This memo covers 16 crystals of three elements. For each, volume per atom and formation energy were calculated with PET-OMat-S, using UPET.

| crystal | volume per atom (Å³) | formation energy (eV/atom) |
|---|---|---|
| ZnBe4Cu (F-43m) | 9.4 | −0.0949 |
| ScTi3N4 (Pm-3m) | 10.0 | −1.8055 |
| LaB5P (P4mm) | 11.8 | −0.2426 |
| In2Ni3Cu3 (Pmm2) | 13.6 | −0.0391 |
| Hf3Ge3N8 (Pm) | 14.8 | −0.7722 |
| Ti2SiGe (C2/m) | 15.5 | −0.4967 |
| Li2AgSn (F-43m) | 17.9 | −0.3863 |
| Y2NiSi3 (P-6m2) | 18.5 | −0.7138 |
| Ge3SeS2 (P2/m) | 21.0 | −0.1950 |
| MgNiSe2 (Cm) | 22.4 | −0.5951 |
| Ge6TeSe5 (C2/m) | 24.2 | −0.1840 |
| GePb2C (P-4m2) | 26.0 | 0.9609 |
| Pb4SeS3 (Pm-3m) | 27.9 | −0.5468 |
| Sc2GeTe (I-42d) | 32.4 | −0.5241 |
| Pb2TeS (Cm) | 32.6 | −0.4485 |
| Cs6InAs3 (P2_1/m) | 42.8 | −0.3917 |

There is no clear trend between the volume per atom and the formation energy here. Cs6InAs3 has the largest volume per atom in the table, at 42.8 Å³. ZnBe4Cu has the smallest, at 9.4 Å³. Mean volume per atom: 29.7 Å³ for the 3 crystals that contain tellurium, 19.4 Å³ for the rest.